# Calculated band gaps for crystals of space group C2/m that contain nitrogen

The band gaps below were calculated for 8 crystals of space group C2/m that contain nitrogen with optB88-vdW, using SIESTA. Relaxation of the structures was done earlier with PBE, not with the method used here. The mean atomic mass is not a calculated result but follows from the formula.

| crystal | mean atomic mass (u) | band gap (eV) |
|---|---|---|
| Sc4AlN5 | 27.7 | 0.291 |
| Ti6CN5 | 30.8 | 0.000 |
| ZrTi5N6 | 34.6 | 0.000 |
| Sc4InN5 | 36.5 | 0.779 |
| Sc3InN4 | 38.2 | 1.001 |
| Sc4In3N7 | 44.5 | 1.413 |
| ZrHfN2 | 74.4 | 0.000 |
| Zr2Hf3N5 | 78.8 | 0.000 |

The 3 crystals that contain indium have a mean band gap of 1.064 eV, the others one of 0.058 eV. There is no clear link between band gap and mean atomic mass here.